**Computed maximum atomic spin moment, surface energy and mean nearest-neighbour distance, films with (110) faces**

The data set covers 12 films with (110) faces. Their maximum atomic spin moment, surface energy and mean nearest-neighbour distance are computed values, from PBE calculations run in VASP.

```
crystal,crystal structure,film,max. spin moment of an atom (μB),surface energy (J/m²),mean nearest-neighbour distance (Å)
Ni(110),fcc,6.2 Å,0.77,2.25,2.40
AlFe2Co3(110),P4/mmm,6.1 Å,2.83,2.19,2.41
ZnFeCo2(110),P4/mmm,4.0 Å,2.82,1.79,2.41
MnCo2Au(110),Pmm2,4.3 Å,3.79,1.45,2.42
MnCo3(110),Pmmm,8.1 Å,3.63,2.13,2.42
Fe(110),bcc,16.0 Å,2.58,2.45,2.44
FeCo4(110),I4/mmm,5.3 Å,2.86,2.47,2.45
Fe2CoNi(110),Pmmm,8.2 Å,2.80,2.12,2.46
Al2CoNi(110),P4/mmm,4.1 Å,0.00,1.88,2.47
TiCo(110),CsCl type,10.5 Å,0.81,1.84,2.50
MnAlInCu(110),P4mm,8.4 Å,3.37,0.92,2.61
VAu4(110),I4/m,4.6 Å,2.07,0.94,2.75
```

Across the set, maximum atomic spin moment ranges from 0.00 μB for Al2CoNi(110) to 3.79 μB for MnCo2Au(110). Sorting by mean nearest-neighbour distance does not bring the values of maximum atomic spin moment into any recognisable order. Ni(110) (2.40 Å) and AlFe2Co3(110) (2.41 Å) are almost matched in mean nearest-neighbour distance, yet their maximum atomic spin moment differs noticeably, at 0.77 μB and 2.83 μB respectively. The mean maximum atomic spin moment is 3.60 μB for the 3 crystals that contain manganese and 1.95 μB for those that do not.